## Indium vacancies: maximum atomic spin moment, maximum shift of a host atom and outward shift of the neighbours

For 10 indium vacancies, the following table gives the maximum atomic spin moment, maximum shift of a host atom and outward shift of the neighbours as calculated with PBEsol in VASP.

| crystal | crystal structure | defect | max. spin moment of an atom (μB) | max. shift of a host atom (Å) | mean outward shift of neighbours (Å) |
|---|---|---|---|---|---|
| InCuSnO4 | Imma | In vacancy, cell of 27 atoms | 0.5 | 0.25 | 0.1 |
| ScInN2 | Pmc2_1 | In vacancy, cell of 31 atoms | 0.4 | 0.26 | 0.2 |
| GaIn3O6 | R3 | In vacancy (site 2 of 3), cell of 39 atoms | 0.4 | 0.34 | 0.2 |
| AlIn5N6 | P3m1 | In vacancy (site 3 of 5), cell of 35 atoms | 0.5 | 0.17 | 0.1 |
| GaInO3 | P6_3/mmc | In vacancy, cell of 29 atoms | 0.3 | 0.25 | 0.2 |
| Al3GaIn2N6 | Cm | In vacancy (site 2 of 2), cell of 35 atoms | 0.5 | 0.13 | 0.1 |
| InAlN2 | R-3m | In vacancy, cell of 27 atoms | 0.1 | 0.12 | 0.1 |
| GaIn7N8 | P3m1 | In vacancy (site 5 of 7), cell of 47 atoms | 0.5 | 0.27 | 0.2 |
| InGaZnO4 | R3m | In vacancy, cell of 27 atoms | 0.4 | 0.28 | 0.2 |
| Al3InO6 | R3 | In vacancy, cell of 39 atoms | 0.4 | 0.24 | 0.1 |

The maximum shift of a host atom is largest for the In vacancy in GaIn3O6, at 0.34 Å, and smallest for the In vacancy in InAlN2, at 0.12 Å. Where the outward shift of the neighbours is larger, the maximum shift of a host atom is mostly larger too. Of the crystals in the table, 4 contain aluminium. Their mean maximum shift of a host atom is 0.17 Å, that of the others 0.28 Å.